We consider 9 crystals that contain tin. Their densities of states near the Fermi level were calculated with VASP 6.6.1 at the r2SCAN level and are listed below. The geometries entering these calculations come from an earlier relaxation with rev-vdW-DF2. The mean atomic mass is not a result of the calculations. It follows directly from the chemical formula.

```
crystal           mean atomic mass (u)  DOS within 0.2 eV of the Fermi level (states/eV per atom)
Si3SnPbC3 (R3m)                     56                                                       0.19
MoSnSe4 (P-6m2)                     88                                                       0.27
SnC (Imm2)                          65                                                       0.26
GeSn4C3 (P3m1)                      73                                                       0.22
SnGeSiC (P3m1)                      58                                                       0.17
NbSnSe2S2 (P3m1)                    72                                                       0.39
MoSnTe4 (P3m1)                     121                                                       0.62
Si3Sn2C5 (R3m)                      38                                                       0.14
GeSn2C3 (P3m1)                      58                                                       0.24
```

The density of states near the Fermi level is highest for MoSnTe4, at 0.62 states/eV per atom, and lowest for Si3Sn2C5, at 0.14 states/eV per atom. As the mean atomic mass increases, the density of states near the Fermi level mostly increases too.

Compare GeSn4C3 with SnC. The mean atomic mass is higher for GeSn4C3 (73 u, against 65 u), while the density of states near the Fermi level of GeSn4C3 is lower (0.22 states/eV per atom, against 0.26 states/eV per atom). Averaged over the 6 crystals that contain carbon, the density of states near the Fermi level is 0.20 states/eV per atom. For the remaining crystals the mean is 0.43 states/eV per atom.